We calculated the band gaps for 10 crystals that contain germanium using PBE in Quantum ESPRESSO, and the results are gathered in the table. The crystal structures were relaxed beforehand with PBEsol, a different method from the one used for the values here. The mean atomic mass is not a calculated result. It follows directly from the chemical formula.

```
crystal           band gap (eV)  mean atomic mass (u)
Ca2GeO4 (I4/mmm)          3.303                  31.0
Zr2SiGe (Pmn2_1)          0.000                  70.8
HfTiSiGe (Pmmm)           0.000                  81.8
ZrGeO4 (I-4m2)            3.127                  38.0
SiGe (Pmma)               0.357                  50.4
Ti3GeO8 (Cm)              2.460                  28.7
Ge2SnAs (Pmm2)            0.000                  84.7
CoPtSiGe (P4mm)           0.000                  88.7
Si3GeO8 (Immm)            3.947                  23.7
GeSn (wurtzite)           0.000                  95.7
```

For the 4 entries that contain oxygen, the band gap averages 3.209 eV. For all other entries the average is 0.059 eV. Looking down the table, you will see that a lower mean atomic mass mostly comes with a larger band gap, although not in every case. Ca2GeO4 runs against this trend. Its band gap is larger than that of Ti3GeO8 (3.303 eV against 2.460 eV), yet its mean atomic mass is higher (31.0 u against 28.7 u).

Expect measured band gaps to be somewhat larger, since PBE usually gives smaller ones.